The table lists the Drude plasma energy, bulk modulus and phonon-limited resistivity at 300 K of 18 elemental crystals. All values were calculated with PBEsol in the unnamed code.

| crystal | structure | Drude plasma energy (eV) | bulk modulus (GPa) | resistivity from phonons at 300 K (μΩ cm) |
|---|---|---|---|---|
| Al | fcc | 12.48 | 82.8 | 2.4 |
| Au | fcc | 8.93 | 174.8 | 2.4 |
| Au | P6_3/mmc | 8.67 | 174.4 | 2.7 |
| Na | hcp | 6.04 | 7.8 | 3.5 |
| Rh | fcc | 10.21 | 296.6 | 4.1 |
| Ir | fcc | 10.75 | 388.2 | 4.3 |
| K | fcc | 4.22 | 3.7 | 5.2 |
| W | bcc | 7.82 | 322.6 | 5.2 |
| Mo | bcc | 8.84 | 279.4 | 5.3 |
| K | bcc | 4.22 | 3.7 | 5.9 |
| Ca | fcc | 4.11 | 18.0 | 9.7 |
| Li | hcp | 6.50 | 13.6 | 10.1 |
| Li | bcc | 6.71 | 13.7 | 11.1 |
| Ta | bcc | 9.11 | 207.9 | 12.5 |
| Hf | fcc | 6.60 | 107.9 | 28.0 |
| Hf | P6/mmm | 4.05 | 115.0 | 32.3 |
| Ti | P6/mmm | 3.30 | 120.0 | 50.6 |
| Y | P6_3/mmc | 3.62 | 42.0 | 50.9 |

Ordering the crystals by rising phonon-limited resistivity at 300 K puts them roughly in order of falling Drude plasma energy. Ta and Na are an exception. Ta has a higher phonon-limited resistivity at 300 K than Na (12.5 μΩ cm and 3.5 μΩ cm), but a higher Drude plasma energy (9.11 eV and 6.04 eV).